Calculations with B3LYP in Quantum ESPRESSO yield the band gaps of 7 crystals that contain carbon, which the table collects. Relaxation of the crystal structures had been done with PBEsol before the present calculations. Unlike the other columns, the mean atomic mass is taken from the formula, not from the calculations.

| crystal | structure | band gap (eV) | mean atomic mass (u) |
|---|---|---|---|
| HfSiC2 | P6_3mc | 2.301 | 57.6 |
| ZrC | zinc blende | 1.361 | 51.6 |
| ZrSiC2 | P6_3mc | 2.009 | 35.8 |
| Cu2CN2 | I4/mmm | 2.079 | 33.4 |
| SiC | wurtzite | 3.878 | 20.0 |
| SiC | zinc blende | 2.935 | 20.0 |
| CO2 | P4_12_12 | 9.192 | 14.7 |

The band gap ranges from 1.361 eV for ZrC to 9.192 eV for CO2. On the whole, a larger band gap goes with a lower mean atomic mass. Compare HfSiC2 and ZrSiC2: the first has the larger band gap, 2.301 eV against 2.009 eV, but its mean atomic mass is higher, 57.6 u against 35.8 u.